**Table of density and mean nearest-neighbour distance for crystals that contain niobium**

The table below lists the calculated density and mean nearest-neighbour distance of 18 crystals that contain niobium, obtained with MACE-MPA-0 in MACE. Only the mean atomic mass was obtained without calculation, simply from the formula.

| crystal | density (g/cm³) | mean atomic mass (u) | mean nearest-neighbour distance (Å) |
|---|---|---|---|
| Ta3Nb3Ru2C4 (P-3m1) | 11.3 | 89.31 | 2.29 |
| Ta2NbN3 (Amm2) | 12.6 | 82.80 | 2.22 |
| Nb3AsP2 (Cm) | 7.1 | 69.26 | 2.53 |
| Nb2WCN2 (Immm) | 10.5 | 68.28 | 2.13 |
| NbBiO4 (P-4m2) | 8.0 | 60.98 | 2.17 |
| HfTiNbN3 (I4mm) | 9.2 | 60.21 | 2.16 |
| TaNb7N8 (P2/m) | 8.8 | 58.96 | 2.17 |
| Zr2Nb3C2N3 (I4mm) | 7.5 | 52.72 | 2.20 |
| TiNb7N8 (Pmmm) | 7.8 | 50.64 | 2.18 |
| Zr2TaNbO8 (P-4m2) | 7.2 | 48.69 | 2.07 |
| ScNbSn2O6 (P4/mmm) | 5.6 | 47.13 | 2.16 |
| TiTaNb2O8 (Pm) | 6.3 | 45.22 | 1.99 |
| K6TaNbS16 (C2) | 2.6 | 42.56 | 2.39 |
| Ba2Sc4ZrNbO12 (Pm) | 5.3 | 41.53 | 2.16 |
| Sr3NbAlO7 (I4mm) | 5.0 | 41.23 | 2.10 |
| YNbO4 (P-4m2) | 5.8 | 40.97 | 2.14 |
| YNbMn2O6 (Cc) | 4.5 | 38.77 | 2.03 |
| NbSi3C4 (P3m1) | 4.0 | 28.15 | 1.93 |

Next, set density against mean atomic mass. On the whole, the crystals with a higher density are those with a higher mean atomic mass. Against the tendency, TaNb7N8 combines a higher density than Nb3AsP2 (8.8 g/cm³ against 7.1 g/cm³) with a mean atomic mass that is lower (58.96 u against 69.26 u).

The larger volume per atom of Nb3AsP2 explains the result: 16.16 Å³, compared with 11.14 Å³ for TaNb7N8. Density being mean atomic mass over volume per atom, Nb3AsP2 ends up less dense although its atoms are heavier. Reading down the column, Ta2NbN3 has the highest density, 12.6 g/cm³, and K6TaNbS16 the lowest, 2.6 g/cm³.